Below are calculated volume per atom, band gap and formation energy for 12 crystals of space group P6_3/mmc. Method: HSE06, program: the unnamed code. The mean atomic mass is simply taken from each formula and isn't part of the calculated results.

```
crystal  volume per atom (Å³)  mean atomic mass (u)  band gap (eV)  formation energy (eV/atom)
Li2CO3                  9.553                  12.3            5.8                      -1.813
NaLiCO3                11.987                  15.0            4.8                      -1.726
Na2CO3                 12.343                  17.7            5.0                      -1.781
ScAl3C3                11.523                  23.1            0.7                      -0.487
AlP                    19.619                  29.0            0.0                      -0.424
ScGa3C3                12.048                  41.5            1.1                      -0.004
YN                     17.005                  51.5            1.7                      -1.739
ScIn3C3                15.314                  60.8            1.1                       0.495
YIn3C3                 16.165                  67.1            1.1                       0.438
LaN                    21.298                  76.5            1.2                      -1.343
LuIn3C3                15.889                  79.4            1.0                       0.464
ScTl3C3                16.634                  99.2            0.0                       1.072
```

The largest volume per atom belongs to LaN (21.298 Å³), the smallest to Li2CO3 (9.553 Å³). Mean atomic mass and volume per atom tend to move together here. The crystals with a higher mean atomic mass mostly show a larger volume per atom. This does not hold for LuIn3C3 and AlP, though: the mean atomic mass of LuIn3C3 is higher (79.4 u compared with 29.0 u), yet its volume per atom is smaller than that of AlP (15.889 Å³ compared with 19.619 Å³). The series ScAl3C3 11.523 Å³, ScGa3C3 12.048 Å³, ScIn3C3 15.314 Å³, ScTl3C3 16.634 Å³ swaps one element for the next one down the group, and the volume per atom climbs every time.